Densities of states near the Fermi level of crystals that contain lutetium

VASP calculations at the revTPSS level gave the densities of states near the Fermi level of the 8 crystals that contain lutetium listed here. Before these calculations, each structure was relaxed with r2SCAN. The mean atomic mass is not a calculated result but follows from the formula.

\begin{tabular}{lrrr}
\hline
crystal & structure & DOS within 0.2 eV of the Fermi level (states/eV per atom) & mean atomic mass (u) \\
\hline
LuB2C2 & P4/mbm & 0.16 & 44 \\
LuVPb2O6 & P4/mmm & 0.15 & 74 \\
Lu2MgC2 & P-3m1 & 0.05 & 80 \\
LuPb2AsS6 & P4/mmm & 0.70 & 86 \\
LuAgSi & P-62m & 0.15 & 104 \\
LuPb2AsSe6 & P4/mmm & 0.68 & 114 \\
LuYZrTa & Pmm2 & 1.05 & 134 \\
LuPt5 & P6/mmm & 0.77 & 192 \\
\hline
\end{tabular}

The density of states near the Fermi level tends to be higher where the mean atomic mass is higher. Compare Lu2MgC2 and LuB2C2: the mean atomic mass is 80 u against 44 u, the density of states near the Fermi level 0.05 states/eV per atom against 0.16 states/eV per atom, so Lu2MgC2 combines a higher mean atomic mass with a density of states near the Fermi level that is lower. The density of states near the Fermi level is highest for LuYZrTa (1.05 states/eV per atom) and lowest for Lu2MgC2 (0.05 states/eV per atom).